The lattice parameter a and density of 8 crystals of space group P23 that contain oxygen are shown below. They were computed with VASP at the r2SCAN level.

```json
[
  {"crystal": "Ag6SbAsO8", "a (Å)": 6.2124, "density (g/cm³)": 6.7},
  {"crystal": "Au6SbAsO8", "a (Å)": 6.1709, "density (g/cm³)": 10.6},
  {"crystal": "Au6AsPO8", "a (Å)": 6.1270, "density (g/cm³)": 10.2},
  {"crystal": "Na6SbAsO8", "a (Å)": 6.1223, "density (g/cm³)": 3.3},
  {"crystal": "Ag6AsPO8", "a (Å)": 6.0825, "density (g/cm³)": 6.5},
  {"crystal": "Na6AsPO8", "a (Å)": 5.9567, "density (g/cm³)": 2.9},
  {"crystal": "Cu6AsPO8", "a (Å)": 5.6202, "density (g/cm³)": 5.8},
  {"crystal": "Li6AsPO8", "a (Å)": 5.3968, "density (g/cm³)": 2.9}
]
```

Crystals with a larger lattice parameter a mostly have a higher density as well. Ag6SbAsO8 and Au6SbAsO8 are an exception. Ag6SbAsO8 has the larger lattice parameter a (6.2124 Å against 6.1709 Å). Yet its density is lower, at 6.7 g/cm³ against 10.6 g/cm³.